Computed mean nearest-neighbour distance and in-plane Young's modulus for sheets that contain boron

The data set covers 6 sheets that contain boron. For each of them it gives the mean nearest-neighbour distance and in-plane Young's modulus, calculated with MACE-MPA-0+D3(BJ) using MACE.

\begin{tabular}{lrr}
\hline
crystal & mean nearest-neighbour distance (Å) & in-plane Young's modulus (N/m) \\
\hline
BAs & 1.91 & 79 \\
B2PN & 1.54 & 83 \\
B6P5N & 1.71 & 100 \\
BP & 1.83 & 104 \\
B6PN5 & 1.47 & 121 \\
BN & 1.44 & 175 \\
\hline
\end{tabular}

Crystals with a higher in-plane Young's modulus mostly have a smaller mean nearest-neighbour distance, though not every pair follows this. Against this tendency, BP has a higher in-plane Young's modulus than B2PN (104 N/m against 83 N/m) but a larger mean nearest-neighbour distance (1.83 Å against 1.54 Å). Of all entries, BN has the highest in-plane Young's modulus (175 N/m) and BAs the lowest (79 N/m).